We calculated longitudinal speed of sound, volume per atom, density and formation energy for 13 crystals of three elements. All values come from revPBE calculations carried out in SIESTA. revPBE usually gives volumes slightly larger than measured ones, and so densities that are slightly too low.

| crystal | longitudinal speed of sound (km/s) | volume per atom (Å³) | density (g/cm³) | formation energy (eV/atom) |
|---|---|---|---|---|
| RuMoN2 (P-3m1) | 7.0 | 10.142 | 9.2 | 0.067 |
| InBN2 (P-4m2) | 7.4 | 10.423 | 6.1 | 0.040 |
| Cu3AgCl4 (P-43m) | 3.4 | 22.673 | 4.0 | -0.448 |
| InAlN2 (P-4m2) | 6.7 | 13.369 | 5.3 | -0.570 |
| TiNbC2 (P4/mmm) | 9.3 | 10.916 | 6.3 | -0.804 |
| ScInN2 (P-4m2) | 6.0 | 15.739 | 5.0 | -0.806 |
| ZrTiC2 (P4/mmm) | 8.8 | 11.892 | 5.7 | -0.848 |
| LiBiO3 (R-3) | 3.6 | 13.848 | 6.3 | -1.003 |
| TiMoN2 (P-3m1) | 9.0 | 10.039 | 7.1 | -1.034 |
| GeSiO3 (cubic perovskite) | 8.3 | 9.598 | 5.1 | -1.526 |
| CrWO6 (P4/mmm) | 8.3 | 13.193 | 5.2 | -1.625 |
| ReWO6 (P4/mmm) | 7.6 | 13.850 | 7.0 | -1.885 |
| CsNaF2 (R-3m) | 3.4 | 20.972 | 3.8 | -2.761 |

- For LiBiO3 and ReWO6, the volume per atom is nearly equal (13.848 Å³ against 13.850 Å³), whereas the longitudinal speed of sound differs markedly (3.6 km/s against 7.6 km/s).
- As a rule, though not without exceptions, the longitudinal speed of sound is lower for crystals whose volume per atom is larger.
- The tendency does not hold for TiNbC2 and GeSiO3. Although the volume per atom of TiNbC2 is larger (10.916 Å³ compared with 9.598 Å³), its longitudinal speed of sound of 9.3 km/s is higher than the 8.3 km/s of GeSiO3.
- Averaged over the 3 crystals that contain titanium, the longitudinal speed of sound is 9.0 km/s, while the remaining crystals average 6.2 km/s.